Crystals of two elements: elastic constant C44 and volume per atom

This table records the elastic constant C44 and volume per atom obtained for 11 crystals of two elements. All values were calculated with PBEsol+D3 in SIESTA.

| crystal | structure | C44 (GPa) | volume per atom (Å³) |
|---|---|---|---|
| MgCl2 | CdI2 type | 7.82 | 21.7 |
| MgI2 | CdI2 type | 7.99 | 33.2 |
| MgTe | wurtzite | 9.13 | 32.9 |
| Na2O | Pn-3m | 12.43 | 20.5 |
| ZnS | wurtzite | 26.40 | 18.7 |
| InSb | zinc blende | 27.26 | 34.5 |
| Li2S | antifluorite | 35.65 | 14.8 |
| AlP | zinc blende | 59.37 | 20.5 |
| GaN | zinc blende | 142.26 | 11.4 |
| BP | zinc blende | 184.23 | 11.7 |
| Si3N4 | I-43d | 211.89 | 9.6 |

Si3N4 had the highest elastic constant C44 in the table (211.89 GPa), and MgCl2 had the lowest elastic constant C44 (7.82 GPa). Crystals with a higher elastic constant C44 mostly had a smaller volume per atom. Against this tendency, the volume per atom of InSb (34.5 Å³) was larger than that of MgCl2 (21.7 Å³), even though its elastic constant C44 was higher (27.26 GPa against 7.82 GPa). The mean elastic constant C44 was 8.31 GPa for the 3 crystals that contain magnesium, and 87.44 GPa for the rest.